### Ionisation energy, band gap and surface energy of films that contain sodium

Each row is one of 9 films that contain sodium. The columns give the ionisation energy, band gap and surface energy. These are calculated values (PBE, GPAW 26.7.0).

| crystal | crystal structure | film | ionisation energy (eV) | band gap (eV) | surface energy (J/m²) |
|---|---|---|---|---|---|
| NaGe2N3(110) | Cmc2_1 | 10.1 Å | 4.7 | 1.90 | 1.1 |
| NaAlO2(010) | Pna2_1 | 3.5 Å | 5.3 | 2.60 | 1.3 |
| Na3Li3Sb2(11-20) | P3m1 | 12.7 Å | 3.6 | 0.76 | 0.3 |
| Na2Bi2TeS3(010) | Cm | 4.2 Å | 4.9 | 2.07 | 0.2 |
| CsNaF2(11-20) | R-3m | 9.5 Å | 5.4 | 4.45 | 0.1 |
| NaHClF(11-20) | R3m | 4.1 Å | 7.5 | 5.30 | 0.1 |
| NaAg4Br5(100) | C2/m | 17.9 Å | 6.0 | 0.71 | 0.1 |
| NaCuO2(100) | C2/m | 8.6 Å | 5.4 | 0.36 | 0.2 |
| Na2S(010) | Pnma | 8.6 Å | 4.0 | 1.90 | 0.4 |

Na3Li3Sb2(11-20) has the lowest ionisation energy of all entries. NaHClF(11-20) has the highest ionisation energy. Crystals with a higher ionisation energy tend to have a lower surface energy. Take NaAlO2(010) and Na3Li3Sb2(11-20). The ionisation energy of NaAlO2(010) is higher (5.3 eV vs. 3.6 eV), but its surface energy is higher (1.3 J/m² vs. 0.3 J/m²). This goes against the trend.